The 15 crystals of space group P-6m2 in the table were treated with PET-OMAD-S in UPET, and their bulk modulus, volume per atom and elastic constant C13 are given as calculated.

| crystal | bulk modulus (GPa) | volume per atom (Å³) | C13 (GPa) |
|---|---|---|---|
| CaLiY6 | 30 | 30.632 | 16.47 |
| KIn6Ag4 | 52 | 23.126 | 37.33 |
| Cu3AuSn4 | 85 | 19.259 | 57.79 |
| Zr4AlIn | 100 | 20.824 | 47.02 |
| ZrTiGe2 | 119 | 18.393 | 90.15 |
| Pd2TeSe | 119 | 19.542 | 98.40 |
| Ag6RhIr | 148 | 15.860 | 96.56 |
| Al6RhIr | 157 | 14.256 | 98.09 |
| Nb4SeS3 | 164 | 15.716 | 138.49 |
| Mo2BAs | 222 | 13.277 | 159.01 |
| HfNbN2 | 265 | 10.884 | 167.29 |
| HfVN2 | 275 | 9.835 | 157.06 |
| HfTaN2 | 276 | 10.853 | 171.03 |
| TiMo3N4 | 317 | 9.703 | 181.32 |
| W4MoN5 | 353 | 10.064 | 280.70 |

Crystals with a higher bulk modulus tend to have a higher elastic constant C13 as well. Ag6RhIr is an exception: its bulk modulus is higher than that of Pd2TeSe (148 GPa against 119 GPa), yet its elastic constant C13 is lower (96.56 GPa against 98.40 GPa). The bulk modulus shows no steady trend down the group in HfVN2 275 GPa, HfNbN2 265 GPa, HfTaN2 276 GPa.